All values in the table come from LDA (VWN) calculations in FLEUR, and they cover the band gap and effective electron mass of 6 single layers. For the geometries, I used structures relaxed with PBE.

```
crystal    band gap (eV)  electron mass (mₑ)
Sb2Te2Se           0.719                 0.1
CuCl               1.426                 0.5
CuBr               1.451                 0.4
Bi2Te2Se           0.910                 0.1
InGe2SbS5          0.812                 0.2
Mo2Te2SeS          1.134                 0.7
```

Of all the crystals here, CuBr has the largest band gap (1.451 eV) and Sb2Te2Se the smallest (0.719 eV). Crystals with a larger band gap mostly have a larger effective electron mass as well, though not in every case. CuBr and Mo2Te2SeS go the other way. The band gap is 1.451 eV for CuBr and 1.134 eV for Mo2Te2SeS, so larger for CuBr, but the effective electron mass of CuBr is smaller, 0.4 mₑ against 0.7 mₑ. A mean band gap of 0.921 eV holds for the 3 crystals that contain selenium, compared with 1.230 eV for the others.